### Crystals of space group P3m1 and their maximum zone-centre phonon frequency without LO shift and minimum optical phonon frequency

The table that follows gathers 10 crystals of space group P3m1 together with their maximum zone-centre phonon frequency without LO shift and minimum optical phonon frequency. The values are not measured but calculated, with PET-OMat-S as implemented in UPET.

```
crystal	max. phonon at Γ, no LO shift (cm⁻¹)	min. optical phonon at Γ (cm⁻¹)
CoCu5Ag2	245.4	35.9
MgMnO2	495.9	132.1
MgCd7Se8	281.6	17.9
CuAuSn2	218.8	31.8
KNaNbSe2	249.6	71.9
Au2BrCl	262.2	-79.6
TiCuAg2	235.7	49.4
Ti2Nb3CrN6	557.9	83.2
CaZn3Cd2O6	558.9	17.4
MgCd5Se4S2	288.6	23.8
```

The minimum optical phonon frequency ranges from -79.6 cm⁻¹ for Au2BrCl to 132.1 cm⁻¹ for MgMnO2. I have looked for a pattern linking maximum zone-centre phonon frequency without LO shift and minimum optical phonon frequency in these data and found none that is clear.

I list imaginary phonon frequencies as negative numbers in the table. Any such value shows that the crystal, as given here, is not a stable structure.